## Calculated density and volume per atom of crystals that contain palladium

This table covers 11 crystals that contain palladium. The columns give density and volume per atom, calculated with MACE-MPA-0 in MACE 0.3.16. The mean atomic mass comes from the formula, not from the calculations.

```
crystal,structure,density (g/cm³),mean atomic mass (u),volume per atom (Å³)
PdPb4,Ccce,10.87,187.0,28.583
RbKPd3Te4,Fdd2,5.62,106.0,31.302
PdPtSiGe,P2_1/m,10.58,100.6,15.783
CeGa2Pd2,P4/nmm,8.40,98.5,19.457
Ni2Pd4GeSn2,Pm,9.87,94.8,15.948
BaPd2AsP,P4/mmm,6.93,91.2,21.856
Fe3Co4Pd4Pt,Pmm2,10.58,85.3,13.392
CaPd2As2,P4/mmm,6.98,80.6,19.153
TiPd,CsCl type,7.92,77.1,16.165
Co3Pd2MoSi3,Amm2,8.49,63.3,12.386
PdO,wurtzite,8.08,61.2,12.581
```

- Where the mean atomic mass is higher, the volume per atom is mostly larger too.
- PdPtSiGe and BaPd2AsP break the trend. The mean atomic mass is higher for PdPtSiGe (100.6 u) than for BaPd2AsP (91.2 u). The volume per atom is smaller for PdPtSiGe (15.783 Å³) than for BaPd2AsP (21.856 Å³).
- RbKPd3Te4 has the largest volume per atom in the table, 31.302 Å³. The smallest volume per atom belongs to Co3Pd2MoSi3, with 12.386 Å³.